Films that contain nitrogen: electron affinity, ionisation energy and minimum direct gap

In this exercise we look at 7 films that contain nitrogen. Their electron affinity, ionisation energy and minimum direct gap were calculated with optB88-vdW, using CP2K 2026.2, and are listed in the table. The crystal structures were relaxed beforehand with r2SCAN, a different method from the one used for these values.

```
crystal         crystal structure    film  electron affinity (eV)  ionisation energy (eV)  minimum direct gap (eV)
YScInN3(010)                 Imm2   4.7 Å                   2.705                     4.1                    1.576
Sc3AlN4(11-20)               R-3m   6.2 Å                   2.822                     4.0                    1.495
Sc5InN6(100)                 C2/m   9.6 Å                   3.090                     3.8                    0.826
Al4PN3(11-20)                P3m1   8.2 Å                   3.601                     4.7                    1.123
Ga5AsP3N(100)                Imm2   7.5 Å                   4.694                     5.1                    0.454
Ge2SiN4(010)               P2_1/m   6.0 Å                   4.935                     6.4                    1.420
GaIn5N6(10-10)               P31m  10.4 Å                   5.133                     5.5                    0.432
```

On the whole, the electron affinity is smaller where the minimum direct gap is larger. Ge2SiN4(010) goes against this tendency. Its minimum direct gap is larger than that of Sc5InN6(100) (1.420 eV against 0.826 eV), yet its electron affinity, 4.935 eV, is larger than the 3.090 eV of Sc5InN6(100). The minimum direct gap ranges from 0.432 eV for GaIn5N6(10-10) to 1.576 eV for YScInN3(010). Grouping the crystals helps here: the 3 that contain scandium have a mean minimum direct gap of 1.299 eV, the rest a mean of 0.857 eV.